## Computed net spin moment per atom and density of crystals of space group P4/nmm

I calculated the net spin moment per atom and density of 8 crystals of space group P4/nmm with rev-vdW-DF2 in VASP. The results are in the table. For completeness: the mean atomic mass is derived from the formula alone.

```
crystal    net moment per atom (μB)  density (g/cm³)  mean atomic mass (u)
Fe3Se2S                       0.014              5.7                 59.59
Co3Se2S                       0.127              6.0                 61.13
Cd2FeClO3                     0.590              6.2                 52.02
Ca2FeClO3                     0.593              3.7                 31.35
Sr2FeClO3                     0.603              4.8                 44.93
FeCuTeO                       0.872              6.1                 65.75
FeTe                          0.985              7.2                 91.72
FeCuSO                        0.990              5.0                 41.86
```

As a tendency, a higher mean atomic mass goes with a higher density. Co3Se2S and Cd2FeClO3 go against this. The mean atomic mass of Co3Se2S is higher (61.13 u against 52.02 u), but its density is lower (6.0 g/cm³ against 6.2 g/cm³). Of the crystals in the table, FeTe has the highest density, 7.2 g/cm³, and Ca2FeClO3 the lowest density, 3.7 g/cm³. Split the table by whether the crystals contain oxygen: the 5 that do average 5.2 g/cm³ in density, the others 6.3 g/cm³.